**Results for crystals of space group P2_1/c: effective hole mass, effective electron mass and band gap**

We calculated the effective hole mass, effective electron mass and band gap of 11 crystals of space group P2_1/c with r2SCAN, using GPAW, and collect the results here. The mean atomic mass is not a result of the calculations. It follows directly from the formula.

| crystal | hole mass (mₑ) | electron mass (mₑ) | mean atomic mass (u) | band gap (eV) |
|---|---|---|---|---|
| TiSiO4 | 1.73 | 1.573 | 23.32 | 1.923 |
| HfSiO4 | 2.06 | 1.362 | 45.10 | 3.679 |
| Sn2O3 | 1.44 | 0.883 | 57.08 | 1.545 |
| Ge2O3 | 1.71 | 0.872 | 38.65 | 2.172 |
| IrP2 | 0.45 | 0.818 | 84.72 | 0.735 |
| InAgBr4 | 1.30 | 0.565 | 90.38 | 1.038 |
| LaYAl2O6 | 1.58 | 0.519 | 37.78 | 4.024 |
| Na3BN2 | 3.22 | 0.454 | 17.97 | 2.224 |
| SiGeO4 | 1.30 | 0.384 | 27.45 | 3.882 |
| SnSiO4 | 1.46 | 0.319 | 35.13 | 2.979 |
| HgP2 | 0.20 | 0.201 | 87.51 | 0.297 |

- In general, crystals with a larger effective hole mass have a lower mean atomic mass, although the relation is only approximate.
- The trend does not hold for HfSiO4 and SiGeO4. With 2.06 mₑ against 1.30 mₑ, HfSiO4 has the larger effective hole mass, and still its mean atomic mass, at 45.10 u, is higher than that of SiGeO4, at 27.45 u.
- Ge2O3 and SnSiO4 also go against the tendency. The effective hole mass of Ge2O3 is larger (1.71 mₑ against 1.46 mₑ), but its mean atomic mass (38.65 u) is higher than that of SnSiO4 (35.13 u).
- In this table, Na3BN2 has the largest effective hole mass, at 3.22 mₑ, and HgP2 the smallest, at 0.20 mₑ.